# Calculated density of states near the Fermi level and formation energy of crystals that contain niobium

This table holds calculated density of states near the Fermi level and formation energy for 11 crystals that contain niobium. The calculations used PBE and were run in Quantum ESPRESSO. The atomic mass column is taken from the formula. It was not calculated.

| crystal | structure | DOS within 0.2 eV of the Fermi level (states/eV per atom) | mean atomic mass (u) | formation energy (eV/atom) |
|---|---|---|---|---|
| ZrNb2N3 | I4/mmm | 0.4 | 53.2 | −1.236 |
| NbN | zinc blende | 0.7 | 53.5 | −0.744 |
| TaNb2C3 | I4/mmm | 0.3 | 67.1 | −0.633 |
| Zr2Hf2NbN5 | I4/mmm | 0.3 | 70.2 | −1.585 |
| TaNb2WSi4 | R3m | 0.5 | 82.9 | 0.008 |
| Ta3NbC4 | P4/mmm | 0.3 | 85.5 | −0.647 |
| Nb3Ga | Pm-3n | 1.6 | 87.1 | −0.188 |
| TaNb2WGe4 | R3m | 0.6 | 105.1 | 0.187 |
| NbW2Mo3 | Amm2 | 0.5 | 124.7 | −0.045 |
| TaNb | Cmme | 1.4 | 136.9 | −0.001 |
| NbW2 | Fmmm | 0.5 | 153.5 | −0.054 |

In most cases, the crystal with the higher mean atomic mass also has the higher formation energy. An exception: NbW2 has a higher mean atomic mass than TaNb2WSi4 (153.5 u against 82.9 u), yet its formation energy of −0.054 eV/atom is lower than the 0.008 eV/atom of TaNb2WSi4. The highest formation energy is found for TaNb2WGe4, with 0.187 eV/atom. The lowest is found for Zr2Hf2NbN5, with −1.585 eV/atom. The mean formation energy is −1.188 eV/atom for crystals that contain nitrogen, of which there are 3. For the rest it is −0.172 eV/atom.